### Values of formation energy, density and volume per atom calculated for crystals that contain germanium

The table lists the formation energy, density and volume per atom of 10 crystals that contain germanium, calculated with MACE-MPA-0+D3(BJ) in MACE.

```
crystal	structure	formation energy (eV/atom)	density (g/cm³)	volume per atom (Å³)
Hf3GeO8	Cm	-3.18	7.5	13.7
SiGe2Pb3Cl18	R32	-1.15	3.2	31.4
SiGe3S8	I-42m	-0.45	3.2	21.7
SiGeSn2O8	P-1	-2.11	6.2	10.4
SiGeSn2O8	P3	-1.90	3.3	19.8
HfGeO4	I4_1/a	-2.87	8.4	10.4
TiGeO4	P2_1/c	-2.53	5.1	10.0
SiGe3O8	C2/m	-2.13	5.7	9.1
GeS2	Ibam	-0.39	3.0	25.3
SiGeSnN4	Pm	-0.33	5.2	12.5
```

At the top of the formation energy scale stands SiGeSnN4 with −0.33 eV/atom, at the bottom Hf3GeO8 with −3.18 eV/atom. Ordered by density, the crystals fall roughly into the reverse order of formation energy. The trend does not hold for SiGeSnN4 relative to SiGe2Pb3Cl18. The density is higher for SiGeSnN4 (5.2 g/cm³) than for SiGe2Pb3Cl18 (3.2 g/cm³), while the formation energy is higher for SiGeSnN4 (−0.33 eV/atom) than for SiGe2Pb3Cl18 (−1.15 eV/atom). With a density of 5.1 g/cm³, TiGeO4 nearly matches SiGeSnN4 at 5.2 g/cm³, yet the formation energy differs markedly, −2.53 eV/atom against −0.33 eV/atom.